### Table of work function and maximum atomic spin moment for films with (110) faces that contain nickel

The table below holds work function and maximum atomic spin moment for 12 films with (110) faces that contain nickel. All values were calculated with PBEsol using VASP.

| crystal | crystal structure | film | work function (eV) | max. spin moment of an atom (μB) |
|---|---|---|---|---|
| CoNiSi2(110) | Pmm2 | 4.3 Å | 4.992 | 0.00 |
| Ni2AgAu(110) | – | 8 Å, Au at the surface | 5.253 | 0.46 |
| Ni3Pt(110) | P4/mmm | 7.4 Å | 5.239 | 0.73 |
| Co5Ni2(110) | – | 9 Å, Ni at the surface | 4.647 | 1.67 |
| CoNi(110) | P4/mmm | 3.4 Å | 4.912 | 1.85 |
| Fe3Ni5Cu2(110) | – | 9 Å, Cu at the surface | 4.814 | 2.66 |
| ZnFeNi2(110) | Pmmm | 4.1 Å | 4.787 | 2.92 |
| FeNi2(110) | I4/mmm | 5.2 Å | 4.873 | 2.97 |
| FeNiPt2(110) | – | 8 Å, Ni at the surface | 5.161 | 3.03 |
| Mn2CoNi(110) | P4/mmm | 6.1 Å | 4.734 | 3.45 |
| VMnNiPd(110) | – | 8 Å, V at the surface | 4.556 | 3.55 |
| Mn2NiPd(110) | P4/mmm | 6.1 Å | 4.638 | 3.88 |

Mn2NiPd(110) has the largest maximum atomic spin moment in the table, 3.88 μB. CoNiSi2(110) has the smallest, 0.00 μB. Crystals with a larger maximum atomic spin moment mostly have a smaller work function. Exception: FeNiPt2(110) has the larger maximum atomic spin moment (3.03 μB vs 1.67 μB for Co5Ni2(110)), but its work function is larger (5.161 eV vs 4.647 eV).